Below are density, bulk modulus, volume per atom and Young's modulus for 17 crystals that contain selenium. Every value comes from MACE-MPA-0+D3(BJ) calculations done in MACE.

\begin{tabular}{lrrrrr}
\hline
crystal & structure & density (g/cm³) & bulk modulus (GPa) & volume per atom (Å³) & Young's modulus (GPa) \\
\hline
Te3SeO12 & P-1 & 5.849 & 120 & 11.600 & 210 \\
ZrHfSeO3 & Pmm2 & 6.838 & 91 & 16.055 & 111 \\
W2Mo2SeS7 & P3m1 & 6.592 & 70 & 18.116 & 103 \\
WMo2Se3S3 & Cm & 6.922 & 71 & 18.895 & 109 \\
WSeS & P-3m1 & 8.615 & 64 & 18.946 & 83 \\
WSeS & P6\_3mc & 8.388 & 60 & 19.459 & 103 \\
SnSeS & P3m1 & 5.300 & 32 & 23.993 & 49 \\
Zn4TeSe3 & Cm & 5.387 & 60 & 24.120 & 63 \\
Zn3BeCd4Se8 & Pm & 5.380 & 55 & 24.819 & 50 \\
Hf2Sn2Se7S & Cm & 6.484 & 25 & 25.168 & 42 \\
In8SeS7 & R3m & 4.611 & 37 & 27.502 & 56 \\
La2HSe2I & Pmm2 & 5.662 & 46 & 27.549 & 61 \\
Bi2Se3 & R-3m & 7.689 & 38 & 28.286 & 42 \\
In8Se5S3 & Cm & 5.018 & 32 & 29.154 & 43 \\
Ag2HgSiTe3Se & Cm & 6.357 & 42 & 29.587 & 27 \\
Bi4Sb2Se3 & P-3m1 & 8.184 & 41 & 29.676 & 42 \\
Cd4Te2SeS & Cm & 5.483 & 44 & 30.886 & 34 \\
\hline
\end{tabular}

Te3SeO12 has the highest bulk modulus of the set, 120 GPa, while the lowest bulk modulus is that of Hf2Sn2Se7S, 25 GPa. Set side by side, Young's modulus and bulk modulus mostly move in the same direction, a higher Young's modulus going with a higher bulk modulus. An exception is SnSeS against Cd4Te2SeS. Its Young's modulus is higher (49 GPa against 34 GPa), yet its bulk modulus is lower (32 GPa against 44 GPa). One more exception: In8Se5S3 has a higher Young's modulus than Ag2HgSiTe3Se (43 GPa against 27 GPa), and yet its bulk modulus of 32 GPa is lower than Ag2HgSiTe3Se's 42 GPa.